Summary of elastic constant C33 and elastic constant C13 across crystals that contain arsenic

Below are elastic constant C33 and elastic constant C13 of 19 crystals that contain arsenic. All values come from PBE calculations run in GPAW 26.7.0. Whether every crystal here can actually be made is not settled by calculations of this kind. Some are known only on paper.

| crystal | structure | C33 (GPa) | C13 (GPa) |
|---|---|---|---|
| K6BiAs | P4/mmm | 16 | 11.0 |
| K2Ca2AsP | P4mm | 38 | 16.9 |
| Sr2TlAsI2 | P-6m2 | 44 | 12.4 |
| Li6BiAs | P4/mmm | 49 | 26.8 |
| NaBeAs | P6_3/mmc | 53 | 8.8 |
| In2SbAs | P-4m2 | 63 | 33.0 |
| RbMg2AsS | I-4m2 | 71 | 15.8 |
| Li3As | P6_3/mmc | 92 | 3.6 |
| GaInSbAs | P3m1 | 102 | 21.7 |
| In2AsP | P3m1 | 109 | 27.8 |
| AlGaSbAs | P3m1 | 119 | 24.1 |
| Hf3As2S3 | P-62m | 126 | 40.4 |
| InBAs2 | P-4m2 | 145 | 51.4 |
| Al2BSb2As | P3m1 | 151 | 31.2 |
| Al3AsP2 | P3m1 | 154 | 39.1 |
| AlInBAs3 | P3m1 | 168 | 37.8 |
| GaBSbAs | R3m | 178 | 29.5 |
| TaAs | I4_1md | 236 | 122.2 |
| YAsO4 | I4_1/amd | 300 | 86.6 |

The elastic constant C13 is highest for TaAs and lowest for Li3As, at 122.2 GPa and 3.6 GPa. In most cases a higher elastic constant C33 comes with a higher elastic constant C13.

The comparison between Li3As and K2Ca2AsP breaks the pattern. The elastic constant C33 is 92 GPa for Li3As and 38 GPa for K2Ca2AsP, but the elastic constant C13 of Li3As, 3.6 GPa, is lower than the 16.9 GPa found for K2Ca2AsP. Likewise, AlGaSbAs has a higher elastic constant C33 than In2SbAs (119 GPa against 63 GPa) while its elastic constant C13 (24.1 GPa) is lower than that of In2SbAs (33.0 GPa).